# Maximum zone-centre phonon frequency without LO shift, mean nearest-neighbour distance and density in crystals that contain oxygen

We use MACE 0.3.16 to calculate, with MACE-MPA-0, the maximum zone-centre phonon frequency without LO shift, mean nearest-neighbour distance and density of 11 crystals that contain oxygen. The table collects the results. The formula gives the mean atomic mass directly, independent of the calculations.

| crystal | structure | max. phonon at Γ, no LO shift (cm⁻¹) | mean atomic mass (u) | mean nearest-neighbour distance (Å) | density (g/cm³) |
|---|---|---|---|---|---|
| SnSiO4 | F-43m | 1032.21 | 35.1 | 1.67 | 2.5 |
| HfSi2GeO8 | P3 | 1098.08 | 36.3 | 1.67 | 3.2 |
| Zn3Sb2O8 | C2/c | 744.95 | 43.7 | 1.92 | 4.7 |
| ZrO2 | rutile | 721.24 | 41.1 | 2.13 | 5.1 |
| CuSnO2 | P4/nmm | 517.04 | 53.6 | 2.11 | 5.4 |
| Lu2NbAlO7 | Cm | 889.46 | 52.9 | 1.90 | 6.1 |
| Ba2ZrNbO6 | P4/mmm | 585.62 | 55.5 | 2.26 | 6.2 |
| BaCaRu2O6 | Imm2 | 569.56 | 47.6 | 2.11 | 6.2 |
| BaZnCd2O4 | P4/mmm | 556.39 | 61.4 | 2.30 | 6.5 |
| YWO4 | Cmmm | 772.19 | 56.1 | 2.04 | 6.8 |
| LaTaPb2O6 | P4/mmm | 795.73 | 83.0 | 2.26 | 8.5 |

The maximum zone-centre phonon frequency without LO shift ranges from 517.04 cm⁻¹ for CuSnO2 to 1098.08 cm⁻¹ for HfSi2GeO8. Where the mean nearest-neighbour distance is larger, the maximum zone-centre phonon frequency without LO shift tends to be lower. Ba2ZrNbO6 and CuSnO2 break the tendency. The mean nearest-neighbour distance is larger for Ba2ZrNbO6 (2.26 Å, against 2.11 Å), while the maximum zone-centre phonon frequency without LO shift is higher for Ba2ZrNbO6 (585.62 cm⁻¹, against 517.04 cm⁻¹). If we take the 3 crystals that contain barium, their maximum zone-centre phonon frequency without LO shift averages 570.52 cm⁻¹. The rest average 821.36 cm⁻¹.

We cannot tell from such calculations whether every crystal here can be made. A few of them exist only on paper.